This table holds density and volume per atom for 12 crystals with the zinc-blende structure. The values come from SevenNet-l3i5+D3(BJ) calculations run in SevenNet. The mean atomic mass needs no calculation, since the formula already fixes it.

| crystal | density (g/cm³) | mean atomic mass (u) | volume per atom (Å³) |
|---|---|---|---|
| MgO | 2.8 | 20 | 12.00 |
| BeS | 2.4 | 21 | 13.94 |
| CdO | 6.4 | 64 | 16.78 |
| SnC | 6.7 | 65 | 16.12 |
| CdS | 4.8 | 72 | 25.24 |
| InP | 4.7 | 73 | 25.59 |
| AlSb | 4.2 | 74 | 29.21 |
| MgTe | 3.8 | 76 | 32.95 |
| CdSe | 5.5 | 96 | 28.73 |
| ZnTe | 5.7 | 96 | 28.32 |
| CdTe | 5.7 | 120 | 34.75 |
| PbTe | 5.9 | 167 | 47.15 |

For the volume per atom, the two ends of the table are MgO at 12.00 Å³ and PbTe at 47.15 Å³. The volume per atom and the mean atomic mass tend to rise together: a larger volume per atom usually comes with a higher mean atomic mass.

An exception appears with AlSb (volume per atom 29.21 Å³, mean atomic mass 74 u) and ZnTe (volume per atom 28.32 Å³, mean atomic mass 96 u): the crystal with the larger volume per atom, AlSb, has the lower mean atomic mass. The volume per atom grows steadily along CdO 16.78 Å³, CdS 25.24 Å³, CdSe 28.73 Å³, CdTe 34.75 Å³, where a single element is replaced by the next one down its group.